**Current results on formation energy, effective hole mass and effective electron mass for crystals that contain boron**

The table below lists the formation energy, effective hole mass and effective electron mass I have calculated so far for 10 crystals that contain boron, using PBEsol in the unnamed plane-wave code.

| crystal | formation energy (eV/atom) | hole mass (mₑ) | electron mass (mₑ) |
|---|---|---|---|
| LiPbBO4 (I-4) | -1.7199 | 2.584 | 0.59 |
| YSc4BN6 (P3m1) | -1.3518 | 2.764 | 0.39 |
| AlBN2 (P3m1) | -1.0509 | 1.052 | 0.91 |
| Sc3Al3GaB5N12 (P31m) | -0.9189 | 0.952 | 1.27 |
| AlGa4BN6 (P3m1) | -0.6615 | 0.598 | 0.26 |
| Al2GaInBN5 (R3m) | -0.6484 | 0.648 | 0.28 |
| Ba3B2As4 (P2_12_12_1) | -0.5644 | 1.554 | 0.70 |
| B6P5N (P31m) | -0.4152 | 0.384 | 0.33 |
| AlGaInBP4 (Pm) | -0.2155 | 0.252 | 0.52 |
| B3SbAsP (Cm) | 0.0161 | 0.252 | 0.29 |

I split the table: the mean effective hole mass is 0.296 mₑ for the 3 crystals that contain phosphorus and 1.450 mₑ for the remaining ones. Broadly, a crystal with a higher formation energy has a smaller effective hole mass in these results. I note an exception in Ba3B2As4 compared with Sc3Al3GaB5N12: its formation energy is higher (-0.5644 eV/atom versus -0.9189 eV/atom), while its effective hole mass is larger (1.554 mₑ versus 0.952 mₑ). These results do not establish that all of the crystals can be made. Some of them exist so far only on paper.